# Crystals that contain germanium compared by effective hole mass and minimum direct gap

For 8 crystals that contain germanium, the table gives effective hole mass and minimum direct gap as calculated with optB88-vdW in CP2K. All structures come from an earlier relaxation with r2SCAN, a different method. The mean atomic mass is not a result of the calculations but follows directly from the formula.

| crystal | hole mass (mₑ) | minimum direct gap (eV) | mean atomic mass (u) |
|---|---|---|---|
| GeC3O8 (C2) | 2.069 | 4.451 | 19.7 |
| ScGaSiGeO7 (P1) | 3.019 | 3.999 | 29.8 |
| Si4GeSnN8 (Pm) | 1.289 | 3.142 | 29.7 |
| Li2MoGeO6 (R-3) | 1.989 | 2.606 | 27.8 |
| GeSnO4 (P-42_1m) | 1.548 | 1.180 | 42.6 |
| Sc2GeS4 (I-4m2) | 0.312 | 1.004 | 41.5 |
| Si15Ge (Amm2) | 0.223 | 0.886 | 30.9 |
| Si7Ge3 (I-4m2) | 0.191 | 0.619 | 41.4 |

ScGaSiGeO7 shows the largest effective hole mass here (3.019 mₑ), Si7Ge3 the smallest (0.191 mₑ). As a rule, a larger effective hole mass goes with a larger minimum direct gap in this table. ScGaSiGeO7 runs against this: its effective hole mass is larger than that of GeC3O8 (3.019 mₑ against 2.069 mₑ), yet its minimum direct gap, 3.999 eV, is smaller than the 4.451 eV of GeC3O8. Taking the 4 crystals that contain oxygen as one group, their mean effective hole mass is 2.156 mₑ, against 0.504 mₑ for the rest.